Here are 6 crystals of space group Im-3m that contain gold. For each one the table gives the Poisson's ratio, Young's modulus, bulk modulus and lattice parameter a. These are calculated values, from PET-MAD-S 1.6 runs in UPET.

| crystal | Poisson's ratio | Young's modulus (GPa) | bulk modulus (GPa) | a (Å) |
|---|---|---|---|---|
| Cs3RbAu4 | 0.24 | 19.47 | 12 | 8.43 |
| CsRb3Au4 | 0.25 | 20.40 | 14 | 8.25 |
| Mg4AgAu3 | 0.34 | 76.21 | 78 | 6.56 |
| Mg4Ag3Au | 0.31 | 81.79 | 73 | 6.57 |
| Sc4Cu3Au | 0.29 | 106.05 | 86 | 6.58 |
| Sc4CuAu3 | 0.32 | 106.16 | 99 | 6.72 |

Compare the lattice parameter a with the Poisson's ratio. In most cases the crystal whose lattice parameter a is larger has the lower Poisson's ratio. Sc4CuAu3 is an exception. Its lattice parameter a is larger than that of Mg4Ag3Au (6.72 Å against 6.57 Å). Yet its Poisson's ratio is higher: 0.32 against 0.31. Cs3RbAu4 has the largest lattice parameter a in the table, at 8.43 Å. Mg4AgAu3 has the smallest lattice parameter a, at 6.56 Å.